### Computed band gaps across crystals of space group Pm that contain nitrogen

I run PBE calculations in GPAW for 10 crystals of space group Pm that contain nitrogen, and the table shows the resulting band gaps. The mean atomic mass is not a calculated result. It follows from the formula alone.

| crystal | band gap (eV) | mean atomic mass (u) |
|---|---|---|
| HfSi2N4 | 2.398 | 41.5 |
| ZrHfSi2Ge2N8 | 2.022 | 41.7 |
| HfSiGeN4 | 2.005 | 47.9 |
| HfGe2N4 | 1.189 | 54.3 |
| AlIn3AsN3 | 0.000 | 61.0 |
| Ga3InAs2N2 | 0.000 | 62.7 |
| HfSn2N4 | 0.647 | 67.4 |
| Hf2Ti2CN | 0.000 | 79.8 |
| Hf4W2C3N3 | 0.000 | 96.6 |
| Ta6AsCN4 | 0.000 | 102.4 |

Take HfSi2N4 2.398 eV, HfGe2N4 1.189 eV, HfSn2N4 0.647 eV: one element moves down its group, and each step lowers the band gap. Crystals with a higher mean atomic mass mostly have a smaller band gap, though not without exception. HfSn2N4 and AlIn3AsN3 go against this: HfSn2N4 has the higher mean atomic mass (67.4 u against 61.0 u), yet its band gap is larger, 0.647 eV against 0.000 eV. Of the crystals in the table, 3 contain silicon. Their mean band gap is 2.142 eV, against 0.262 eV for the others.

Whether all of these crystals can be made is not something these calculations show, and some exist only on paper.